### Computed elastic constant C12 and elastic constant C13 for crystals of three elements

The table below holds the elastic constant C12 and elastic constant C13 of 17 crystals of three elements, obtained from PET-OMAD-S calculations performed in UPET.

| crystal | C12 (GPa) | C13 (GPa) |
|---|---|---|
| Rb3Y2P3 (R-3m) | 24.08 | 8.8 |
| Ga5InAs6 (P3m1) | 43.75 | 27.9 |
| Ga2CS (P3m1) | 62.30 | 30.3 |
| MgPdF6 (R-3) | −2.06 | 31.1 |
| Ga2TeS (P4/mmm) | 45.03 | 40.1 |
| BaPdTe (I4_1md) | 31.26 | 41.4 |
| MgHg4S5 (R3m) | 48.58 | 42.5 |
| TaGe2Pb (P-4m2) | 52.72 | 54.5 |
| LuCuS2 (P3m1) | 54.64 | 56.6 |
| Ti6InPb (P-6m2) | 254.07 | 75.0 |
| Ta2NbP3 (P-6m2) | 113.62 | 159.2 |
| AlCuIr2 (P4/mmm) | 105.52 | 192.3 |
| TaMoN (I-4m2) | 103.53 | 196.5 |
| Hf2VN3 (P-3m1) | 162.42 | 198.1 |
| Co2NiSi3 (P4/mmm) | 226.73 | 213.3 |
| ZrV2N3 (P-3m1) | 174.13 | 226.0 |
| Hf2W3N5 (R-3m) | 298.49 | 254.3 |

In most cases, the elastic constant C13 is higher where the elastic constant C12 is higher. Ga2CS departs from this trend: its elastic constant C12 of 62.30 GPa exceeds the 31.26 GPa of BaPdTe, yet its elastic constant C13 of 30.3 GPa is lower than the 41.4 GPa of BaPdTe. With 298.49 GPa, Hf2W3N5 shows the highest elastic constant C12. MgPdF6 shows the lowest, with −2.06 GPa. For the 4 crystals that contain nitrogen, the elastic constant C12 averages 184.64 GPa, compared with 81.56 GPa for the rest.